# Table of formation energy and volume per atom for crystals that contain bismuth

For 14 crystals that contain bismuth, formation energy and volume per atom were calculated with SevenNet-0+D3(BJ) in SevenNet and are given in the table.

| crystal | structure | formation energy (eV/atom) | volume per atom (Å³) |
|---|---|---|---|
| Al2BiAs | P-4m2 | −0.102 | 26.74 |
| BiSb3Te5Se | Cm | −0.193 | 31.10 |
| Bi3SbTe6 | R3m | −0.225 | 32.97 |
| BiSb3Te3Se3 | R3m | −0.260 | 29.33 |
| BiSbS2I2 | Pmn2_1 | −0.614 | 29.45 |
| Sr2ZnBiP | P2_1/m | −0.832 | 30.29 |
| BiClO | P4/nmm | −1.454 | 18.56 |
| InBiO3 | R-3 | −1.483 | 14.52 |
| BiAsF10 | P4/m | −1.826 | 15.83 |
| TaInBiSbO8 | Cm | −1.876 | 13.53 |
| NaTi2BiO6 | Fm-3m | −2.453 | 11.54 |
| LiZr2BiO6 | P4/mmm | −2.459 | 14.03 |
| BaSrNbBiO6 | I-4 | −2.531 | 15.43 |
| Ba2TaBiO6 | C2/m | −2.668 | 15.94 |

At the top of the range in formation energy stood Al2BiAs with −0.102 eV/atom, and at the bottom Ba2TaBiO6 with −2.668 eV/atom. On the whole, a higher formation energy went with a larger volume per atom in this table. TaInBiSbO8 and Ba2TaBiO6 did not fit the tendency. TaInBiSbO8 had the higher formation energy, −1.876 eV/atom against −2.668 eV/atom, and still the smaller volume per atom, 13.53 Å³ against 15.94 Å³. The tendency also failed for Al2BiAs compared with Sr2ZnBiP: the formation energy was −0.102 eV/atom for Al2BiAs and −0.832 eV/atom for Sr2ZnBiP, so Al2BiAs had the higher formation energy, but the volume per atom of Al2BiAs (26.74 Å³) was smaller than that of Sr2ZnBiP (30.29 Å³). Crystals that contain oxygen, 7 in all, averaged −2.132 eV/atom in formation energy, against −0.579 eV/atom for the remaining ones.